Calculations with PET-MAD-S 1.6 in UPET provided the minimum optical phonon frequency, Young's modulus and elastic constant C13 of the 14 crystals that contain lanthanum listed here.

| crystal | structure | min. optical phonon at Γ (cm⁻¹) | Young's modulus (GPa) | C13 (GPa) |
|---|---|---|---|---|
| La2Se2S | P-6m2 | −67.00 | 28.02 | 13.49 |
| La2Be3Sb4 | P-6m2 | 26.05 | 54.65 | 21.44 |
| La2CuPdSb4 | P-4m2 | 28.79 | 56.19 | 49.59 |
| LaTeF | P4/nmm | 62.53 | 77.98 | 54.76 |
| LaYSb2 | P4/mmm | 51.23 | 79.00 | 18.14 |
| LaY4N5 | R-3m | 71.90 | 260.24 | 72.46 |
| La2Br3F3 | P-6 | 65.62 | 49.05 | 41.96 |
| LaAl3Pt | I4mm | 73.34 | 97.55 | 64.39 |
| SrLa | WC type | 44.46 | 23.44 | 4.36 |
| La2TiMoN4 | P-6m2 | 77.01 | 270.48 | 118.52 |
| CsLaMoO5 | P4/nmm | 40.70 | 30.60 | 17.02 |
| LaB5C | P4mm | 154.32 | 277.25 | 66.01 |
| NaLaTeSe | R3m | 92.26 | 49.77 | 17.02 |
| LaYPt4Ge4 | P4mm | 31.64 | 74.64 | 115.19 |

- La2TiMoN4 shows the highest elastic constant C13 in the table, 118.52 GPa, while SrLa shows the lowest, 4.36 GPa.
- In general, the elastic constant C13 is higher where the Young's modulus is higher.
- LaYSb2 does not follow this tendency: its Young's modulus is higher than that of La2CuPdSb4 (79.00 GPa compared with 56.19 GPa), yet its elastic constant C13 is lower (18.14 GPa compared with 49.59 GPa).
- LaAl3Pt is also an exception: its Young's modulus is higher than that of LaYPt4Ge4 (97.55 GPa against 74.64 GPa), yet its elastic constant C13 is lower (64.39 GPa against 115.19 GPa).

Negative entries in the phonon table denote imaginary frequencies. Their presence indicates that the structure is not stable in this form.